Effective electron mass and band gap of crystals that contain selenium

The values in the following table are the effective electron mass and band gap of 7 crystals that contain selenium. I obtained them from PBEsol calculations carried out in GPAW. Before these calculations I relaxed the crystal structures with a different method, PBE+D3(BJ). Mean atomic masses are taken from the formula of each crystal. They are not calculated results.

\begin{tabular}{lrrrr}
\hline
crystal & structure & electron mass (mₑ) & mean atomic mass (u) & band gap (eV) \\
\hline
W3MoTe4Se4 & Pmm2 & 0.56 & 123 & 0.686 \\
MoTeSe & R3m & 0.53 & 101 & 0.530 \\
MoSe2 & P6\_3/mmc & 0.51 & 85 & 0.690 \\
HfPtSe2S2 & Pm & 0.49 & 99 & 0.327 \\
Sn3SeS5 & P3m1 & 0.35 & 66 & 0.711 \\
GaInSe2 & P-6m2 & 0.08 & 86 & 0.400 \\
Ga4TeSe3 & P3m1 & 0.07 & 80 & 0.358 \\
\hline
\end{tabular}

The largest effective electron mass in the table belongs to W3MoTe4Se4 (0.56 mₑ), the smallest to Ga4TeSe3 (0.07 mₑ). A higher mean atomic mass mostly goes with a larger effective electron mass in this table. Compare HfPtSe2S2 and MoSe2. Although the mean atomic mass of HfPtSe2S2 (99 u) is higher than that of MoSe2 (85 u), the effective electron mass of HfPtSe2S2 (0.49 mₑ) is smaller than that of MoSe2 (0.51 mₑ). Taking only the 3 crystals that contain molybdenum, I get a mean effective electron mass of 0.53 mₑ. For the rest the mean is 0.25 mₑ. With mean atomic masses of 85 u and 86 u, MoSe2 and GaInSe2 are almost alike in this respect. Their effective electron masses, 0.51 mₑ and 0.08 mₑ, are not.

PBEsol usually gives band gaps below the measured ones.